This table contains 9 films with (001) faces. Their ionisation energy and electron affinity were computed with PBE in GPAW.

```
crystal        crystal structure                     film  ionisation energy (eV)  electron affinity (eV)
CaBr2(001)                     –  11 Å, Ca at the surface                    6.38                    2.18
SnF2(001)               P4_12_12                   19.3 Å                    5.69                    2.39
Si(001)                     Ia-3          6.7 Å, H-capped                    4.39                    3.65
Ge(001)                 P4_32_12          7.1 Å, H-capped                    5.19                    3.75
CdAs(001)                   Pbca                   12.2 Å                    4.49                    4.12
Sr3Mn2O5(001)                  –  13 Å, Mn at the surface                    4.99                    4.46
AgCl(001)              rock salt                   14.0 Å                    5.51                    4.51
ZnP2(001)                 P2_1/c                   11.2 Å                    5.14                    4.80
ZnSn2O5(001)                Cmcm                    5.2 Å                    6.12                    6.07
```

The electron affinity ranges from 2.18 eV for CaBr2(001) to 6.07 eV for ZnSn2O5(001). No clear relation between the electron affinity and the ionisation energy is apparent in this table.